Listed below are the volume per atom and shear modulus of 9 crystals that contain zirconium. The values were calculated with MACE 0.3.16 at the MACE-MPA-0 level.

| crystal | structure | volume per atom (Å³) | shear modulus (GPa) |
|---|---|---|---|
| ZrP2S6 | Fdd2 | 28.451 | 3 |
| ZrHfNb2O8 | P2 | 12.515 | 61 |
| ZrCo2H4 | I4_1/a | 7.575 | 65 |
| ZrTaNb2N4 | R-3m | 11.335 | 73 |
| LaNd3Zr4O14 | R-3m | 14.378 | 85 |
| ZrHfW2N4 | P-6m2 | 10.970 | 99 |
| ZrV2Si6 | C222 | 13.897 | 118 |
| Zr7C3N4 | C2/m | 12.544 | 175 |
| ZrNbC2 | Pmmn | 12.240 | 179 |

- The upper end of the volume per atom range is occupied by ZrP2S6 (28.451 Å³) and the lower end by ZrCo2H4 (7.575 Å³).
- Within this table, the shear modulus shows no systematic dependence on the volume per atom.
- Similar volumes per atom are obtained for ZrHfNb2O8 and Zr7C3N4 (12.515 Å³ against 12.544 Å³), whereas their shear moduli are clearly distinct (61 GPa against 175 GPa).

Calculations of this kind do not indicate whether all of the listed crystals can be prepared, and some have been proposed only in theory.